Films that contain bromine compared by ionisation energy and minimum direct gap

The table below lists 14 films that contain bromine with their ionisation energy and minimum direct gap, all of them calculated with PBEsol in VASP.

| crystal | crystal structure | film | ionisation energy (eV) | minimum direct gap (eV) |
|---|---|---|---|---|
| TlSbPBr(11-20) | R3m | 4.0 Å | 4.7 | 1.210 |
| Ag3IBr2(110) | I4/mmm | 5.8 Å | 5.5 | 1.995 |
| Ca2Si2As3Br3(010) | Cm | 6.2 Å | 5.3 | 1.412 |
| In2IBr(010) | Amm2 | 4.6 Å | 5.3 | 1.836 |
| CdBiBrO2(010) | P2_1/m | 4.2 Å | 6.7 | 3.025 |
| CaCdAsBr(11-20) | P-6m2 | 4.8 Å | 4.8 | 1.962 |
| LiBr(10-10) | wurtzite | 14.3 Å | 7.1 | 4.819 |
| K2HBrO(100) | P2_1/m | 12.6 Å | 4.5 | 3.391 |
| Na5BrCl4(11-20) | R-3m | 8.0 Å | 6.1 | 4.059 |
| RbInBr4(010) | P2_1/c | 3.6 Å | 6.3 | 2.492 |
| NbSeBr(001) | F-43m | 10.3 Å | 4.6 | 0.257 |
| KBrO4(001) | I4_1/a | 6.5 Å | 7.6 | 3.402 |
| CaBrCl(110) | P2/m | 10.6 Å | 6.9 | 4.524 |
| CsRbSiI5Br(010) | Imm2 | 4.0 Å | 5.5 | 1.014 |

The minimum direct gap and the ionisation energy go the same way on the whole, in that the larger the one, the higher the other, as a rule rather than without fail. Compare K2HBrO(100) with CsRbSiI5Br(010). The minimum direct gap is larger for K2HBrO(100) (3.391 eV against 1.014 eV), but the ionisation energy of K2HBrO(100) is lower (4.5 eV against 5.5 eV). KBrO4(001) comes out with the highest ionisation energy in the table, 7.6 eV, while K2HBrO(100) has the lowest, 4.5 eV.